# Band gap and transverse speed of sound of crystals that contain selenium, calculated

Scope: 7 crystals that contain selenium. Quantities: band gap and transverse speed of sound. All were calculated with LDA in Quantum ESPRESSO.

| crystal | structure | band gap (eV) | transverse speed of sound (km/s) |
|---|---|---|---|
| Pb4SeS3 | Pm-3m | 0.0 | 2.0 |
| BeCd2Te2Se | P3m1 | 0.5 | 1.6 |
| MgCd2Te2Se | P3m1 | 0.8 | 1.7 |
| Be2TeSe | P-4m2 | 1.6 | 3.2 |
| BaSe | rock salt | 1.7 | 2.2 |
| MgSe | rock salt | 1.7 | 3.3 |
| SiSe2O6 | P2_1/c | 4.2 | 2.9 |

The band gap ranges from 0.0 eV for Pb4SeS3 to 4.2 eV for SiSe2O6. Sorting by band gap roughly sorts by transverse speed of sound too. A larger band gap mostly means a higher transverse speed of sound. BaSe and Be2TeSe go against this. BaSe has the larger band gap (1.7 eV against 1.6 eV), yet its transverse speed of sound is lower: 2.2 km/s against 3.2 km/s.